Calculated values of mean nearest-neighbour distance and surface energy: films with (001) faces that contain oxygen

The following values of mean nearest-neighbour distance and surface energy for 13 films with (001) faces that contain oxygen are calculated, not measured. The calculations used MACE-MPA-0+D3(BJ) as implemented in MACE.

\begin{tabular}{lrrrr}
\hline
crystal & crystal structure & film & mean nearest-neighbour distance (Å) & surface energy (J/m²) \\
\hline
HfO2(001) & P4\_2/mnm & 8.0 Å & 2.0066 & 2.357 \\
GeO2(001) & rutile & 4.3 Å & 1.8081 & 2.299 \\
ZnSn2O5(001) & Cmcm & 5.1 Å & 1.9876 & 1.853 \\
HfSO(001) & P2\_13 & 11.3 Å & 2.1813 & 1.806 \\
Al2O3(001) & C2/m & 11.0 Å & 1.7724 & 1.742 \\
TaAlO4(001) & P2/c & 7.4 Å & 1.8740 & 1.666 \\
ScTaO4(001) & P2/c & 10.2 Å & 1.9400 & 1.593 \\
Ta2O5(001) & C2/c & 8.0 Å & 1.8524 & 1.578 \\
TaInO4(001) & P2/c & 5.2 Å & 1.9298 & 1.377 \\
TiO2(001) & I4\_1/amd & 9.6 Å & 1.9419 & 1.262 \\
SnSO(001) & P2\_13 & 8.6 Å & 2.1550 & 1.223 \\
CaMgO4(001) & P2\_1/c & 10.3 Å & 1.7334 & 0.873 \\
Sb2O3(001) & Pccn & 8.1 Å & 2.0144 & 0.861 \\
\hline
\end{tabular}

Within this set, the mean nearest-neighbour distance and the surface energy vary largely independently of each other. HfO2(001) and Sb2O3(001) are well matched in mean nearest-neighbour distance (2.0066 Å, 2.0144 Å) yet far apart in surface energy (2.357 J/m², 0.861 J/m²).